For 8 point defects in crystals that contain gallium, we calculated the maximum shift of a host atom and defect formation energy. The calculations used SevenNet-l3i5 and were carried out in SevenNet.

| crystal | crystal structure | defect | max. shift of a host atom (Å) | defect formation energy (eV) |
|---|---|---|---|---|
| InGaZnO4 | R3m | Ga-on-Zn antisite, cell of 28 atoms | 0.1 | −0.388 |
| Al3Ga5As8 | P3m1 | Ga-on-Al antisite (site 3 of 3), cell of 48 atoms | 0.0 | 0.324 |
| Ga4As3P | P-43m | H interstitial, cell of 33 atoms | 0.5 | 0.803 |
| Al5GaSb6 | Pm | Ga-on-Sb antisite (site 3 of 6), cell of 24 atoms | 0.1 | 1.042 |
| AlGa5Se6 | – | Ga vacancy (site 3 of 3), sheet, cell of 35 atoms | 2.3 | 1.956 |
| Ga2AsP | F-43m | P-on-Ga antisite (next to 4 P), cell of 32 atoms | 0.1 | 2.247 |
| Ga3AlAs4 | P3m1 | As vacancy (site 1 of 4), cell of 31 atoms | 0.0 | 3.302 |
| Al3Ga4As7 | R3m | As vacancy (site 6 of 7), cell of 55 atoms | 0.7 | 3.601 |

Sorting the crystals by maximum shift of a host atom does not sort them by defect formation energy in any recognisable way. The As vacancy in Al3Ga4As7 has the highest defect formation energy in the table. The lowest belongs to the Ga-on-Zn antisite in InGaZnO4.

The defects are all neutral. Their energies are given for atoms exchanged with the pure elements.